### Comparing mean nearest-neighbour distance and density across crystals of space group P4/nmm that contain oxygen

For 8 crystals of space group P4/nmm that contain oxygen, the mean nearest-neighbour distance and density were calculated with SevenNet-l3i5. The calculations were done in SevenNet. The table shows the results. The mean atomic mass column was not calculated. It comes from the formula of each crystal.

| crystal | mean atomic mass (u) | mean nearest-neighbour distance (Å) | density (g/cm³) |
|---|---|---|---|
| Na2BH4ClO4 | 13.36 | 1.38 | 2.04 |
| MgZn2SiO5 | 29.24 | 1.82 | 4.45 |
| WMoO6 | 46.97 | 1.85 | 5.34 |
| WO3 | 57.96 | 1.88 | 6.65 |
| CuSnO2 | 53.56 | 2.12 | 5.38 |
| YOF | 41.30 | 2.34 | 4.96 |
| YZnAsO | 61.30 | 2.42 | 5.76 |
| LaClO | 63.45 | 2.66 | 5.30 |

When the mean atomic mass is higher, the mean nearest-neighbour distance is usually larger too. One exception can be seen when WO3 is compared with YOF. WO3 has the higher mean atomic mass, 57.96 u against 41.30 u. But its mean nearest-neighbour distance is smaller, 1.88 Å against 2.34 Å.